## Computed density, formation energy and volume per atom for a set of crystals of space group P-42m

Listed in the table are the density, formation energy and volume per atom of 9 crystals of space group P-42m, computed with PET-OMat-S using the UPET code. The mean atomic mass in the table is not a calculated result. It follows directly from the chemical formula.

| crystal | mean atomic mass (u) | density (g/cm³) | formation energy (eV/atom) | volume per atom (Å³) |
|---|---|---|---|---|
| Al5In3Au4 | 105.60 | 8.5 | -0.336 | 20.67 |
| Ga2NiTe4 | 101.22 | 5.7 | -0.219 | 29.66 |
| Al5Ga3Au4 | 94.33 | 8.3 | -0.366 | 18.96 |
| Mg2CdCu3Sb4 | 83.87 | 5.5 | 0.048 | 25.14 |
| Mg2CdCu3As4 | 65.13 | 5.2 | -0.052 | 20.71 |
| Mg2CdCu3P4 | 47.56 | 4.3 | -0.082 | 18.41 |
| AlGa2SbN4 | 43.03 | 5.4 | -0.196 | 13.21 |
| YAlGa2N4 | 38.92 | 5.0 | -0.848 | 13.02 |
| Ti4H5 | 21.83 | 4.0 | -0.414 | 9.14 |

- The volume per atom is largest for Ga2NiTe4 (29.66 Å³) and smallest for Ti4H5 (9.14 Å³).
- Crystals with a higher mean atomic mass tend to have a larger volume per atom as well, although the trend is not strict.
- Look at Al5In3Au4 and Mg2CdCu3Sb4 to see that the rule is not strict: Al5In3Au4 has a higher mean atomic mass (105.60 u against 83.87 u), but a smaller volume per atom (20.67 Å³ against 25.14 Å³).
- Comparing Al5Ga3Au4 with Mg2CdCu3As4 gives another counterexample. The mean atomic mass of Al5Ga3Au4, at 94.33 u, is higher than the 65.13 u of Mg2CdCu3As4, whereas its volume per atom, at 18.96 Å³, is smaller than the 20.71 Å³ found for Mg2CdCu3As4.
- For Mg2CdCu3P4 18.41 Å³, Mg2CdCu3As4 20.71 Å³, Mg2CdCu3Sb4 25.14 Å³, where one element is replaced by the next one down the same group, the volume per atom goes up at each step.